Maximum atomic spin moment, volume per atom and density of states near the Fermi level in crystals that contain iron

Calculated with PBEsol in VASP 6.6.1: maximum atomic spin moment, volume per atom and density of states near the Fermi level of 16 crystals that contain iron.

| crystal | structure | max. spin moment of an atom (μB) | volume per atom (Å³) | DOS within 0.2 eV of the Fermi level (states/eV per atom) |
|---|---|---|---|---|
| Fe2CoCuB4 | Imm2 | 0.9 | 7.86 | 0.51 |
| ZrGa2Fe2 | I4/mmm | 2.1 | 14.75 | 0.59 |
| Mn3Fe3Sn2 | P4mm | 2.2 | 13.31 | 0.71 |
| FeCo3 | P4/mmm | 2.4 | 10.57 | 1.08 |
| FeNi4Pt | P3m1 | 2.5 | 11.58 | 1.41 |
| MnFeCo5Pt | Pmmm | 2.5 | 11.24 | 1.47 |
| Fe2NiAg | P3m1 | 2.6 | 12.55 | 0.90 |
| FeNi3 | Cmmm | 2.6 | 10.59 | 1.06 |
| Fe3Co2Ni | Cmmm | 2.7 | 10.94 | 0.94 |
| Nd2FeO4 | I4/mmm | 2.7 | 12.85 | 1.91 |
| Fe3CoPt2 | P3m1 | 2.8 | 12.81 | 1.15 |
| BaFe2PbO6 | P4/mmm | 2.8 | 11.49 | 0.24 |
| Fe5Co2Pd2Pt | Amm2 | 2.8 | 12.51 | 0.77 |
| Na2CdFeAs2 | P-4m2 | 2.9 | 20.64 | 0.74 |
| Fe3PdPt | P4mm | 2.9 | 12.89 | 0.74 |
| FeBO3 | R-3c | 3.9 | 8.91 | 0.75 |

The maximum atomic spin moment ranges from 0.9 μB for Fe2CoCuB4 to 3.9 μB for FeBO3. In this table, volume per atom and maximum atomic spin moment show no clear relation. Split the table into the 3 crystals that contain oxygen and the rest. The mean maximum atomic spin moment is 3.1 μB in the first group and 2.5 μB in the second.